### Calculated band gaps of crystals of three elements

This table gives the band gaps for 10 crystals of three elements. The values come from calculations with r2SCAN, done in GPAW. Before these calculations, the structures were relaxed with PBEsol. The mean atomic mass follows directly from the formula. No calculation is needed for it.

```json
[
  {"crystal": "Zn4SeS3 (P3m1)", "band gap (eV)": 2.24, "mean atomic mass (u)": 54.6},
  {"crystal": "Cu3AgI4 (P-43m)", "band gap (eV)": 1.65, "mean atomic mass (u)": 100.8},
  {"crystal": "Sc2InN3 (P-3m1)", "band gap (eV)": 1.44, "mean atomic mass (u)": 41.1},
  {"crystal": "NbInC2 (P6_3mc)", "band gap (eV)": 0.55, "mean atomic mass (u)": 57.9},
  {"crystal": "ZnHgSe2 (P6_3mc)", "band gap (eV)": 0.34, "mean atomic mass (u)": 106.0},
  {"crystal": "Zn2HgPb (F-43m)", "band gap (eV)": 0.00, "mean atomic mass (u)": 134.6},
  {"crystal": "TiSnSe4 (Imma)", "band gap (eV)": 0.00, "mean atomic mass (u)": 80.4},
  {"crystal": "TiSiGe (C2/m)", "band gap (eV)": 0.00, "mean atomic mass (u)": 49.5},
  {"crystal": "Fe2SiP (Pmc2_1)", "band gap (eV)": 0.00, "mean atomic mass (u)": 42.7},
  {"crystal": "WSiGe (Pmmn)", "band gap (eV)": 0.00, "mean atomic mass (u)": 94.9}
]
```

Among the crystals, 3 contain silicon. Their mean band gap is 0.00 eV, against 0.89 eV for the rest. For these crystals, the mean atomic mass and the band gap appear unrelated.